We report the calculated density of states near the Fermi level, volume per atom, elastic constant C11 and elastic constant C33 of 8 crystals of three elements. All values come from HSE06 runs in the unnamed plane-wave code.

| crystal | DOS within 0.2 eV of the Fermi level (states/eV per atom) | volume per atom (Å³) | C11 (GPa) | C33 (GPa) |
|---|---|---|---|---|
| Pt2WMo (P4/mmm) | 0.6 | 15.049 | 703.4 | 520.7 |
| TaW2Mo3 (P4/mmm) | 0.4 | 15.910 | 533.4 | 513.8 |
| Nb5WMo4 (P4/mmm) | 0.6 | 16.480 | 412.0 | 414.4 |
| Al3Rh2Ru (P4/mmm) | 0.2 | 13.084 | 401.1 | 411.1 |
| Ti3Co4Pt (R-3m) | 0.4 | 12.464 | 367.1 | 355.3 |
| GaNi5P (P4/mmm) | 0.1 | 11.231 | 310.9 | 318.4 |
| ZrCuN2 (P3m1) | 0.7 | 11.954 | 269.2 | 314.2 |
| NiPt2Sn (P4/mmm) | 0.2 | 15.042 | 298.9 | 305.6 |

The highest elastic constant C11 belongs to Pt2WMo (703.4 GPa), the lowest to ZrCuN2 (269.2 GPa). Crystals with a higher elastic constant C33 tend to have a higher elastic constant C11 as well.

The trend does not hold for ZrCuN2 and NiPt2Sn. Although the elastic constant C33 of ZrCuN2 is higher (314.2 GPa versus 305.6 GPa), its elastic constant C11, 269.2 GPa, is lower than that of NiPt2Sn, 298.9 GPa. The mean elastic constant C11 is 549.6 GPa among the 3 crystals that contain molybdenum and 329.4 GPa among the others.